## Computed effective electron masses of crystals of four elements

LDA calculations in SIESTA 5.4.2 supplied the effective electron masses of the 10 crystals of four elements in the following table. Mean atomic masses were obtained from the formulae rather than computed.

<table>
<tr><th>crystal</th><th>mean atomic mass (u)</th><th>electron mass (mₑ)</th></tr>
<tr><td>Al3Ga3Sb4As2 (C222)</td><td>77</td><td>0.064</td></tr>
<tr><td>SiGeSn2O8 (I-4)</td><td>39</td><td>0.206</td></tr>
<tr><td>YGa2InO6 (R3)</td><td>44</td><td>0.272</td></tr>
<tr><td>ZnIn2SiO6 (I4/m)</td><td>42</td><td>0.272</td></tr>
<tr><td>NaLi5Br2Cl4 (C2/m)</td><td>30</td><td>0.369</td></tr>
<tr><td>ScAlGa2O6 (R3)</td><td>31</td><td>0.396</td></tr>
<tr><td>Ba4SnPbO8 (Cmmm)</td><td>72</td><td>0.432</td></tr>
<tr><td>HfInCuO4 (Imma)</td><td>60</td><td>0.577</td></tr>
<tr><td>MgGe2SnO4 (I4mm)</td><td>44</td><td>0.604</td></tr>
<tr><td>KLiTa2O6 (R3)</td><td>50</td><td>1.073</td></tr>
</table>

The largest effective electron mass belongs to KLiTa2O6 (1.073 mₑ) and the smallest to Al3Ga3Sb4As2 (0.064 mₑ). Ordering the crystals by effective electron mass does not bring the mean atomic mass into any recognisable order. For the 3 crystals that contain gallium, the mean effective electron mass comes to 0.244 mₑ. The remaining crystals average 0.505 mₑ.